**Computed work function and mean nearest-neighbour distance of films with (10-10) faces that contain aluminium**

The table below holds calculated values of work function and mean nearest-neighbour distance for 10 films with (10-10) faces that contain aluminium. All of them come from PBE runs in VASP 6.6.1.

| crystal | crystal structure | film | work function (eV) | mean nearest-neighbour distance (Å) |
|---|---|---|---|---|
| MgAl(10-10) | R-3m | 4.4 Å | 3.9 | 2.89 |
| Al(10-10) | hcp | 9.8 Å | 4.1 | 2.82 |
| Al2Ag(10-10) | – | 7 Å, Ag at the surface | 4.3 | 2.81 |
| Hf4AlSi3(10-10) | – | 13 Å, Al at the surface | 4.1 | 2.70 |
| Al5Mo(10-10) | P6_322 | 8.5 Å | 4.1 | 2.68 |
| Al2Co(10-10) | P-3m1 | 7.1 Å | 4.1 | 2.53 |
| TiAl3Ni2(10-10) | P-3m1 | 4.8 Å | 4.4 | 2.44 |
| AlNi(10-10) | R-3m | 4.7 Å | 4.3 | 2.37 |
| Al2PN(10-10) | R-3m | 5.5 Å | 4.7 | 1.96 |
| AlGa2N3(10-10) | P-3m1 | 5.2 Å | 5.2 | 1.89 |

AlGa2N3(10-10) has the largest work function in the table, 5.2 eV, and MgAl(10-10) the smallest, 3.9 eV. In most pairs of crystals, the one with the larger mean nearest-neighbour distance has the smaller work function. Compare Al2Ag(10-10) with Al2Co(10-10): Al2Ag(10-10) has the larger mean nearest-neighbour distance (2.81 Å versus 2.53 Å) but the larger work function (4.3 eV versus 4.1 eV).